**Point defects in crystals that contain germanium: maximum gap near the Fermi level and distance to the site's neighbours**

The table below lists the maximum gap near the Fermi level and distance to the site's neighbours of 11 point defects in crystals that contain germanium, all calculated with PBE in the unnamed plane-wave code.

| crystal | crystal structure | defect | max. gap near the Fermi level (eV) | mean distance to neighbours (Å) |
|---|---|---|---|---|
| MgGeO3 | R-3 | Zn-doped, cell of 40 atoms | 3.35 | 2.1675 |
| Y2Ge2O7 | Fd-3m | Ga-doped, cell of 44 atoms | 3.09 | 2.0072 |
| Sc2ZnGeO6 | R3 | 2.38% F | 2.94 | 2.2929 |
| Si3Ge3N8 | Cc | C-doped, cell of 28 atoms | 2.17 | 1.8817 |
| ScInSiGeO7 | P1 | N-doped, cell of 33 atoms | 1.75 | 1.8247 |
| SiGeSnN4 | P2_1/m | 25% B | 1.45 | 1.6180 |
| SiGe5AsP5 | – | 10% S, sheet | 1.26 | 2.3459 |
| GeS | – | 12.5% Sb, sheet | 0.85 | 2.8052 |
| Si5Ge3 | P-43m | Sb-doped, cell of 64 atoms | 0.58 | 2.5928 |
| Si3Ge2 | C2/m | Sb-doped, cell of 40 atoms | 0.55 | 2.6359 |
| Ge4Te3S | Cm | Cl-doped, cell of 32 atoms | 0.39 | 2.8736 |

The largest maximum gap near the Fermi level belongs to Zn-doped MgGeO3 (3.35 eV), the smallest to Cl-doped Ge4Te3S (0.39 eV). On the whole, distance to the site's neighbours goes down as maximum gap near the Fermi level goes up: where the maximum gap near the Fermi level is larger, the distance to the site's neighbours tends to be smaller. Zn-doped MgGeO3 and SiGeSnN4 with 25% B go against this. Zn-doped MgGeO3 has the larger maximum gap near the Fermi level of the two (3.35 eV against 1.45 eV), yet its distance to the site's neighbours is larger: 2.1675 Å against 1.6180 Å. Averaged over the 4 crystals that contain oxygen, the maximum gap near the Fermi level is 2.78 eV. For the rest it is 1.04 eV.